Listed below are the formation energy and volume per atom of 12 crystals of space group Pm. All values were obtained from PBE calculations in GPAW 26.7.0.

```
crystal        formation energy (eV/atom)  volume per atom (Å³)
Ni4Si3Ge                           −0.445                  12.6
TaVO5                              −2.423                  13.0
Ni3PdSi4                           −0.485                  13.0
NiPdPt2Si4                         −0.575                  14.6
PdPt3Si2Ge2                        −0.546                  16.1
Al3In3Co2CuAu                      −0.153                  17.4
Si5GeP8                             0.024                  20.7
Si5Ge3                              0.025                  21.7
Li2Sb2SeS3                         −0.646                  22.7
LiSbSeS                            −0.632                  23.5
In4As2PN                           −0.055                  24.8
MgZnCd8Se10                        −0.690                  28.7
```

With 28.7 Å³, the volume per atom of MgZnCd8Se10 is the largest in the set. With 12.6 Å³, that of Ni4Si3Ge is the smallest. The data give no indication of a systematic dependence of the volume per atom on the formation energy. The mean volume per atom is 25.0 Å³ over the 3 entries that contain selenium and 17.1 Å³ over all other entries.